### On the lattice parameter a and density of crystals with the cubic perovskite structure that contain chlorine

This table holds calculated lattice parameter a and density for 6 crystals with the cubic perovskite structure that contain chlorine, obtained with PBEsol in VASP.

| crystal | a (Å) | density (g/cm³) |
|---|---|---|
| CsPbCl3 | 5.619 | 4.2 |
| KSrCl3 | 5.597 | 2.2 |
| TlSnCl3 | 5.471 | 4.4 |
| KCaCl3 | 5.316 | 2.1 |
| RbPdCl3 | 4.889 | 4.2 |
| NaZnCl3 | 4.828 | 2.9 |

The density ranged from 2.1 g/cm³ for KCaCl3 to 4.4 g/cm³ for TlSnCl3. Across the table, the density gave no clear indication of the lattice parameter a.